Minimum direct gaps of crystals of space group P3m1

The table holds minimum direct gaps for 9 crystals of space group P3m1. The values come from r2SCAN calculations run in VASP. Relaxation of the structures was done first, with PBE. The mean atomic mass column follows directly from each formula.

\begin{tabular}{lrr}
\hline
crystal & minimum direct gap (eV) & mean atomic mass (u) \\
\hline
LiAgBrCl & 2.5 & 58 \\
MgSn5O6 & 1.3 & 59 \\
Be3Cd3Se5S & 1.4 & 66 \\
LiLaHf3PbO9 & 4.2 & 69 \\
LaAgSO & 0.3 & 74 \\
Cd6SeS5 & 1.1 & 76 \\
Cd6TeSe2S3 & 0.2 & 88 \\
Cd2TeSe & 0.6 & 108 \\
ZnCdHgTe3 & 0.4 & 127 \\
\hline
\end{tabular}

Where the mean atomic mass is higher, the minimum direct gap is mostly smaller. LiLaHf3PbO9 goes against this: its mean atomic mass is higher than that of MgSn5O6 (69 u against 59 u), yet its minimum direct gap is larger (4.2 eV against 1.3 eV). The mean minimum direct gap is 0.4 eV among the 3 crystals that contain tellurium and 1.8 eV among the rest.